### Calculated maximum shift of a host atom, outward shift of the neighbours and defect formation energy for point defects in crystals that contain hafnium

This table covers maximum shift of a host atom, outward shift of the neighbours and defect formation energy for 9 point defects in crystals that contain hafnium. The numbers come from calculations. They were run in MACE with MACE-MPA-0.

| crystal | crystal structure | defect | max. shift of a host atom (Å) | mean outward shift of neighbours (Å) | defect formation energy (eV) |
|---|---|---|---|---|---|
| YHfFe4 | F-43m | Hf vacancy, cell of 23 atoms | 0.414 | 0.012 | 1.940 |
| ZrHf3O8 | P1 | O vacancy (site 2 of 8), cell of 23 atoms | 0.127 | 0.077 | 6.182 |
| HfSnO4 | Cmmm | Hf vacancy, cell of 23 atoms | 0.164 | 0.151 | 16.989 |
| ZrHfO4 | I-4m2 | Hf vacancy, cell of 29 atoms | 0.186 | 0.173 | 16.324 |
| ZrHfTiN3 | P3m1 | Zr-on-Ti antisite, cell of 24 atoms | 0.076 | 0.065 | 0.210 |
| Zr2HfSiO8 | I-4 | Zr vacancy (4-fold site), cell of 23 atoms | 0.263 | 0.121 | 15.007 |
| HfTi6N7 | C2/m | Hf-on-Ti antisite (site 2 of 3), cell of 28 atoms | 0.051 | 0.035 | 0.082 |
| Hf2PN | R-3m | Hf vacancy, cell of 27 atoms | 0.127 | 0.099 | 2.449 |
| HfTi4N5 | I4/m | N vacancy (next to 1 Hf and 5 Ti), cell of 29 atoms | 0.106 | 0.083 | 2.708 |

The outward shift of the neighbours and the defect formation energy tend to rise together. A larger outward shift of the neighbours usually comes with a higher defect formation energy. Some crystals may not follow. Not every pair fits. The Hf vacancy in Hf2PN has the larger outward shift of the neighbours, 0.099 Å compared with 0.077 Å for the O vacancy in ZrHf3O8. Its defect formation energy, 2.449 eV, is lower than the 6.182 eV of the O vacancy in ZrHf3O8. The Hf vacancy in ZrHfO4 has the largest outward shift of the neighbours in the table, at 0.173 Å. The Hf vacancy in YHfFe4 has the smallest, at 0.012 Å.